### Values of degree of spin polarisation near the Fermi level, density of states near the Fermi level and maximum atomic spin moment in crystals that contain manganese

The table covers 13 crystals that contain manganese. Their degree of spin polarisation near the Fermi level, density of states near the Fermi level and maximum atomic spin moment were obtained from calculations with LAK in VASP. The crystal structures had been relaxed beforehand with PBE. The mean atomic mass is not a result of the calculations. It follows from the formula.

```
crystal     structure  degree of spin polarisation (%)  DOS within 0.2 eV of the Fermi level (states/eV per atom)  mean atomic mass (u)  max. spin moment of an atom (μB)
MnBC            P-6m2                               35                                                       0.14                  25.9                             3.786
Mn2NiAuBi2        R3m                               66                                                       0.20                 130.6                             4.296
MnFeAs2O6          Cm                               35                                                       0.21                  35.7                             4.115
MnCoAs2        Pmn2_1                               60                                                       0.30                  65.9                             3.259
Li2MnSn       Heusler                               21                                                       0.32                  46.9                             4.354
MnFe3Co2       P4/mmm                               38                                                       0.44                  56.7                             3.075
KMnP           P4/nmm                               12                                                       0.58                  41.7                             3.011
MnFeW2         P4/mmm                               53                                                       0.60                 119.6                             2.748
MnPd3          I4/mmm                               53                                                       0.60                  93.5                             4.199
LaMnCo           Imma                               15                                                       0.64                  84.3                             3.407
MnFe2            Fmmm                               55                                                       0.72                  55.5                             3.220
MnCr2Fe        P4/mmm                               38                                                       0.92                  53.7                             2.600
MnFe2Ge       Heusler                               52                                                       1.03                  59.8                             2.701
```

Maximum atomic spin moment and density of states near the Fermi level mostly move in opposite directions in this set. Compare Li2MnSn and MnBC: maximum atomic spin moment 4.354 μB and 3.786 μB, density of states near the Fermi level 0.32 states/eV per atom and 0.14 states/eV per atom. Despite the larger maximum atomic spin moment, Li2MnSn has the higher density of states near the Fermi level. Likewise, MnPd3 has a larger maximum atomic spin moment than MnCoAs2 (4.199 μB vs. 3.259 μB) but the higher density of states near the Fermi level of the two (0.60 states/eV per atom vs. 0.30 states/eV per atom). The mean maximum atomic spin moment is 3.077 μB for the 6 crystals that contain iron and 3.759 μB for all others.